The table below lists the maximum gap near the Fermi level, maximum atomic spin moment and substitution energy of 14 iron-doped crystals, all calculated with PBEsol in VASP 6.6.1.

| crystal | crystal structure | defect | max. gap near the Fermi level (eV) | max. spin moment of an atom (μB) | substitution energy (eV) |
|---|---|---|---|---|---|
| SiO2 | P6_322 | Fe-doped, cell of 36 atoms | 2.377 | 3.13 | 6.89 |
| Cs2PtH6 | Fm-3m | Fe-doped, cell of 36 atoms | 1.875 | 2.11 | 3.50 |
| Si2GeN4 | Pm | Fe-doped, cell of 28 atoms | 1.240 | 2.96 | 5.13 |
| MgSe | zinc blende | Fe-doped, cell of 54 atoms | 1.211 | 3.27 | 2.98 |
| NaMnCl3 | R-3 | Fe-doped, cell of 30 atoms | 0.968 | 4.42 | 1.27 |
| MgZnO2 | Pmn2_1 | Fe-doped, +1% biaxial strain in the (001) plane, cell of 32 atoms | 0.912 | 3.53 | 1.49 |
| MoS2 | – | Fe-doped, sheet, cell of 36 atoms | 0.687 | 1.12 | 3.14 |
| GaSe | – | Fe-doped, sheet, cell of 36 atoms | 0.582 | 2.65 | 2.18 |
| CrBO3 | R-3c | Fe-doped, cell of 40 atoms | 0.538 | 2.83 | 2.36 |
| BaSrTi2O6 | Cm | Fe-doped, cell of 30 atoms | 0.492 | 1.66 | 6.40 |
| GeO2 | P4_2/mnm | Fe-doped, cell of 24 atoms | 0.437 | 1.59 | 1.70 |
| MgMnO2 | C2/m | Fe-doped, cell of 32 atoms | 0.408 | 4.35 | 0.91 |
| MnO | R-3m | Fe-doped, −3.6% biaxial strain in the (0001) plane, cell of 28 atoms | 0.399 | 4.25 | 0.87 |
| Mn3O4 | I4_1/amd | Fe-doped, cell of 28 atoms | 0.233 | 4.04 | 0.72 |

As a rule, though not in every case, the crystals with a larger maximum gap near the Fermi level are also those with a higher substitution energy. Fe-doped NaMnCl3 and Fe-doped BaSrTi2O6 go against this tendency: with a maximum gap near the Fermi level of 0.968 eV, Fe-doped NaMnCl3 exceeds Fe-doped BaSrTi2O6 (0.492 eV) in this respect, yet its substitution energy, 1.27 eV, is lower than that of Fe-doped BaSrTi2O6, 6.40 eV. Of all the crystals listed, Fe-doped SiO2 has the highest substitution energy (6.89 eV) and Fe-doped Mn3O4 the lowest (0.72 eV). Averaged over the 4 crystals that contain manganese, the substitution energy is 0.94 eV, whereas the remaining crystals average 3.58 eV.